### Worked example: band gap, lattice parameter c and mean nearest-neighbour distance of crystals of space group R-3

The following table contains calculated values of band gap, lattice parameter c and mean nearest-neighbour distance for 8 crystals of space group R-3. The calculations were carried out in SIESTA 5.4.2 with PBEsol+D3(BJ). The mean atomic mass is not calculated in the same way as the other columns. It is obtained from the formula alone.

```
crystal   band gap (eV)  c (Å)  mean nearest-neighbour distance (Å)  mean atomic mass (u)
Al2O3               5.9  13.33                                 1.85                 20.39
GaInS3              0.5  17.08                                 2.44                 56.14
ZnSnO3              1.3  13.84                                 2.03                 46.42
CdGeO3              1.5  14.79                                 1.96                 46.61
ZnGeO3              2.3  13.64                                 1.91                 37.20
ZnCdC2O6            3.4  15.37                                 1.48                 29.78
AlGaS3              1.7  16.36                                 2.37                 38.58
ZnSiO3              4.2  13.58                                 1.82                 28.29
```

It can be seen that mean atomic mass and band gap mostly run in opposite directions: the crystals with a higher mean atomic mass usually have a smaller band gap. An exception to this tendency is formed by CdGeO3 and ZnSnO3. The mean atomic mass of CdGeO3 is higher (46.61 u against 46.42 u), yet its band gap (1.5 eV) is larger than that of ZnSnO3 (1.3 eV). The band gap ranges from 0.5 eV for GaInS3 to 5.9 eV for Al2O3.